The table contains 8 point defects in crystals that contain gallium together with their change in volume per atom and distance to the site's neighbours, which were calculated with GFN1-xTB in tblite.

| crystal | crystal structure | defect | change in volume (%) | mean distance to neighbours (Å) |
|---|---|---|---|---|
| GaIn4As3P2 | R3m | 25% Te | 3.424 | 2.864 |
| Al5GaAs2P4 | Cm | Te-doped, cell of 36 atoms | 1.201 | 2.769 |
| Ga3AsP2 | Cm | 8.33% Hg | 1.927 | 2.650 |
| GaInP2 | P3m1 | Pb-doped, cell of 36 atoms | 1.158 | 2.636 |
| AlGa2As3 | Imm2 | Bi-doped, −1% biaxial strain in the (001) plane, cell of 30 atoms | 2.582 | 2.634 |
| Ga5BAs6 | Pmm2 | Se-doped, cell of 24 atoms | 0.758 | 2.588 |
| Al3Ga5As8 | P3m1 | Ge-doped, cell of 48 atoms | 0.962 | 2.549 |
| GaAl3As4 | R3m | 16.7% Si | 0.333 | 2.375 |

The change in volume per atom ranged from 0.333 % for GaAl3As4 with 16.7% Si to 3.424 % for GaIn4As3P2 with 25% Te. Crystals with a larger change in volume per atom tended to have a larger distance to the site's neighbours as well. The trend was broken by Bi-doped AlGa2As3 and Te-doped Al5GaAs2P4: although the change in volume per atom of Bi-doped AlGa2As3 (2.582 %) was larger than that of Te-doped Al5GaAs2P4 (1.201 %), its distance to the site's neighbours (2.634 Å) was smaller than that of Te-doped Al5GaAs2P4 (2.769 Å).